We calculated the mean nearest-neighbour distance and density of 15 crystals of three elements with LDA, using SIESTA 5.4.2, and collected the results in the table below. The mean atomic mass needs no calculation of this kind, since the formula fixes it.

```
crystal	structure	mean atomic mass (u)	mean nearest-neighbour distance (Å)	density (g/cm³)
Mg5ZnO6	C2/m	23.57	2.0873	4.261
ZrTiN2	Pmmn	41.78	2.1385	6.620
Zr4NbN5	R-3m	52.78	2.2429	7.699
ZrSnS4	P2/m	56.36	2.5461	4.421
Ca4SiBr4	P-43m	56.45	2.8651	2.837
ZrCo6Ge6	P6/mmm	67.74	2.4195	8.949
MgZnBr4	C2/m	68.22	2.6111	4.605
Zn3SbP	Pmm2	69.77	2.4677	5.772
Pd2SeO	Fmmm	76.95	2.1806	8.024
SbSBr	Pnma	77.91	2.6854	5.240
MgIn2Se4	R-3m	81.40	2.5710	5.114
Nb6AlSn	Pm-3	87.89	2.5970	8.410
HfSeS	C2/m	96.51	2.5467	7.280
Sb8TeSe3	P3m1	111.55	2.9093	6.607
Ca2Au2Pb	P4/mbm	136.26	2.9056	9.639
```

The mean atomic mass and the mean nearest-neighbour distance mostly move together here. A crystal with a higher mean atomic mass usually also has a larger mean nearest-neighbour distance. For HfSeS against Ca4SiBr4 it works the other way: the higher mean atomic mass belongs to HfSeS (96.51 u against 56.45 u), but the mean nearest-neighbour distance of HfSeS is smaller (2.5467 Å against 2.8651 Å).

Pd2SeO is another exception: its mean atomic mass is higher than that of ZrSnS4 (76.95 u against 56.36 u), yet its mean nearest-neighbour distance is smaller (2.1806 Å against 2.5461 Å). For Pd2SeO the mean atomic mass is 76.95 u and for SbSBr it is 77.91 u, which is nearly the same. The mean nearest-neighbour distances differ clearly, though, at 2.1806 Å and 2.6854 Å.